Computed volume per atom, shear modulus, bulk modulus and elastic constant C11 for a set of crystals of space group R32

We calculate the volume per atom, shear modulus, bulk modulus and elastic constant C11 of 12 crystals of space group R32 with SevenNet-0, using SevenNet, and collect the results in the table below.

```json
[
  {"crystal": "TiAlO3", "volume per atom (Å³)": 9.713, "shear modulus (GPa)": 96, "bulk modulus (GPa)": 202.2, "C11 (GPa)": 332.61},
  {"crystal": "MgGeO3", "volume per atom (Å³)": 9.973, "shear modulus (GPa)": 86, "bulk modulus (GPa)": 166.8, "C11 (GPa)": 291.12},
  {"crystal": "Al2GaInO6", "volume per atom (Å³)": 10.198, "shear modulus (GPa)": 75, "bulk modulus (GPa)": 196.9, "C11 (GPa)": 323.33},
  {"crystal": "MgTiO3", "volume per atom (Å³)": 10.479, "shear modulus (GPa)": 70, "bulk modulus (GPa)": 162.4, "C11 (GPa)": 260.95},
  {"crystal": "YInO3", "volume per atom (Å³)": 14.183, "shear modulus (GPa)": 55, "bulk modulus (GPa)": 143.3, "C11 (GPa)": 236.83},
  {"crystal": "Co5Pd", "volume per atom (Å³)": 11.783, "shear modulus (GPa)": 48, "bulk modulus (GPa)": 177.6, "C11 (GPa)": 230.55},
  {"crystal": "CdSnO3", "volume per atom (Å³)": 13.524, "shear modulus (GPa)": 45, "bulk modulus (GPa)": 144.2, "C11 (GPa)": 219.12},
  {"crystal": "YTlO3", "volume per atom (Å³)": 15.044, "shear modulus (GPa)": 37, "bulk modulus (GPa)": 118.2, "C11 (GPa)": 192.83},
  {"crystal": "Ti3Nb3Bi2", "volume per atom (Å³)": 19.129, "shear modulus (GPa)": 27, "bulk modulus (GPa)": 115.2, "C11 (GPa)": 150.49},
  {"crystal": "Ba3Cu3SiGe2", "volume per atom (Å³)": 26.588, "shear modulus (GPa)": 17, "bulk modulus (GPa)": 41.3, "C11 (GPa)": 59.66},
  {"crystal": "Ba3Cd3SiGe2", "volume per atom (Å³)": 31.438, "shear modulus (GPa)": 15, "bulk modulus (GPa)": 41.4, "C11 (GPa)": 67.05},
  {"crystal": "RbZn2BBr2O3", "volume per atom (Å³)": 24.616, "shear modulus (GPa)": 11, "bulk modulus (GPa)": 27.1, "C11 (GPa)": 70.74}
]
```

As the bulk modulus rises, the volume per atom tends to fall. Ba3Cd3SiGe2 does not fit this tendency: its bulk modulus is higher than that of RbZn2BBr2O3 (41.4 GPa against 27.1 GPa), yet its volume per atom is larger, 31.438 Å³ against 24.616 Å³. Of all entries, TiAlO3 shows the highest bulk modulus (202.2 GPa) and RbZn2BBr2O3 the lowest (27.1 GPa). The mean bulk modulus is 83.2 GPa for the 3 crystals that contain germanium and 143.0 GPa for the rest.